# Computed lattice parameter a, density of states near the Fermi level and density across crystals of space group P4/mmm that contain tungsten

This table brings together the lattice parameter a, density of states near the Fermi level and density of 8 crystals of space group P4/mmm that contain tungsten. The numbers come from calculations with WC in SIESTA.

| crystal | a (Å) | DOS within 0.2 eV of the Fermi level (states/eV per atom) | density (g/cm³) |
|---|---|---|---|
| Na2TiWO6 | 3.86 | 0.1 | 5.368 |
| ReWO6 | 3.79 | 0.2 | 7.130 |
| Ta3Al5W2 | 2.77 | 0.6 | 10.863 |
| HfFe2W | 3.02 | 0.8 | 13.867 |
| NiW | 2.65 | 0.9 | 15.485 |
| TaCo6W | 3.58 | 0.9 | 13.036 |
| HfCo2W | 2.80 | 1.0 | 14.404 |
| Ta3Ru5W2 | 2.92 | 1.0 | 15.408 |

Sorting the table by density shows that the lattice parameter a mostly goes the other way, so a higher density tends to go with a smaller lattice parameter a. Compare HfFe2W with Ta3Al5W2: the density is higher for HfFe2W (13.867 g/cm³ against 10.863 g/cm³), while the lattice parameter a is larger (3.02 Å against 2.77 Å). Among these crystals, Na2TiWO6 has the largest lattice parameter a, at 3.86 Å, while NiW has the smallest lattice parameter a, at 2.65 Å.